Calculated densities of crystals that contain hydrogen

Here we compare 8 crystals that contain hydrogen in terms of their densities. The values were computed with PW91, using VASP. The mean atomic mass is included for reference. It comes from the formula, not from the calculations.

| crystal | structure | mean atomic mass (u) | density (g/cm³) |
|---|---|---|---|
| MgH2 | rutile | 8.77 | 1.4 |
| Ca2OsH6 | Fm-3m | 30.71 | 4.8 |
| Mg2AsH | P4/mmm | 31.13 | 3.1 |
| SrCaOsH6 | F-43m | 36.00 | 5.2 |
| LiTaNbHO6 | R3 | 37.78 | 6.4 |
| Sr2OsH6 | Fm-3m | 41.28 | 5.5 |
| YHSe | P-6m2 | 56.30 | 5.6 |
| Cd2AsH | P4/mmm | 75.19 | 6.6 |

There is a general tendency for the density to be higher where the mean atomic mass is higher. The tendency breaks down for Mg2AsH and Ca2OsH6: Mg2AsH has the higher mean atomic mass of the two (31.13 u against 30.71 u), yet its density (3.1 g/cm³) is lower than that of Ca2OsH6 (4.8 g/cm³). One might expect the crystal with heavier atoms to be the denser one. For Mg2AsH and Ca2OsH6 this is not so, because the volume per atom of Mg2AsH, 16.459 Å³, is enough above that of Ca2OsH6, 10.529 Å³, to make Mg2AsH the less dense.